For 12 crystals that contain zirconium, we calculated the mean nearest-neighbour distance, transverse speed of sound, Poisson's ratio and density with SevenNet-0 in SevenNet 0.13.0, and the results are listed in the table.

| crystal | structure | mean nearest-neighbour distance (Å) | transverse speed of sound (km/s) | Poisson's ratio | density (g/cm³) |
|---|---|---|---|---|---|
| Zr6TiTe2 | P-62m | 2.899 | 1.92 | 0.3636 | 7.00 |
| ZrHfMn4 | P6_3mc | 2.583 | 1.53 | 0.4371 | 9.48 |
| Zr3HfMn8 | P3m1 | 2.578 | 1.49 | 0.4442 | 8.58 |
| Zr3MoN4 | P-6m2 | 2.262 | 3.22 | 0.3526 | 7.58 |
| ZrHfN2 | P4/nmm | 2.247 | 3.00 | 0.3459 | 10.30 |
| Sr2ZrRuO6 | P4/mmm | 2.185 | 3.46 | 0.3099 | 5.58 |
| ZrTiMoN3 | P3m1 | 2.165 | 2.83 | 0.3910 | 7.23 |
| CaZr2PbO6 | Amm2 | 2.128 | 2.75 | 0.3023 | 6.01 |
| BaZrTi2O7 | Imma | 2.037 | 3.63 | 0.3122 | 5.18 |
| ZrSiC2 | P6_3mc | 1.950 | 3.72 | 0.3488 | 4.52 |
| ZrHfGe2O8 | C2/m | 1.942 | 3.27 | 0.2655 | 6.43 |
| ZrHfGe2O8 | P2 | 1.918 | 2.45 | 0.4000 | 5.95 |

If we sort the table by Poisson's ratio, Zr3HfMn8 comes out on top with 0.4442 and ZrHfGe2O8 (C2/m) at the bottom with 0.2655. Compare transverse speed of sound and Poisson's ratio and you find that the higher the transverse speed of sound, the lower the Poisson's ratio, in most but not all cases.

ZrSiC2 and CaZr2PbO6 run against this: ZrSiC2 has the higher transverse speed of sound (3.72 km/s against 2.75 km/s), yet its Poisson's ratio is higher (0.3488 against 0.3023). Take Zr3MoN4 and ZrHfGe2O8 (C2/m). Their transverse speeds of sound are close, 3.22 km/s and 3.27 km/s, while their Poisson's ratios are clearly apart, 0.3526 and 0.2655.

Not every crystal in this list is necessarily one that can be made. Calculations like these do not decide that, and some of the crystals exist only on paper.